Crystals of space group Pm-3m that contain nitrogen: calculated density and volume per atom

I ran PBE calculations in VASP 6.6.1 for 13 crystals of space group Pm-3m that contain nitrogen, and the table gives the density and volume per atom that came out of them. Unlike the other columns, the mean atomic mass follows from the formula alone.

```
crystal	density (g/cm³)	mean atomic mass (u)	volume per atom (Å³)
B3N2	2.67	12.09	7.52
Al3N2	2.87	21.79	12.60
Al3Si2N3	3.31	22.39	11.25
Mg3ZrN	3.38	35.63	17.49
Al4N3	3.62	21.42	9.83
Be3SbN	4.96	32.56	10.90
Ga3N2	5.39	47.44	14.61
Zr3CN3	5.77	46.81	13.47
Ga4As3N	6.15	64.71	17.47
Zr3AlN4	6.37	44.59	11.63
WSi3N	7.59	56.42	12.34
Mo3N4	7.68	49.13	10.62
TaN	12.65	97.48	12.80
```

A higher density usually goes with a higher mean atomic mass here. Al4N3 and Al3Si2N3 go against this: with 3.62 g/cm³ against 3.31 g/cm³, Al4N3 has the higher density, while its mean atomic mass (21.42 u) is lower than that of Al3Si2N3 (22.39 u). The volume per atom explains why Al3Si2N3 is less dense than Al4N3 despite its heavier atoms. It is 11.25 Å³ for Al3Si2N3 but only 9.83 Å³ for Al4N3. The density ranges from 2.67 g/cm³ for B3N2 to 12.65 g/cm³ for TaN.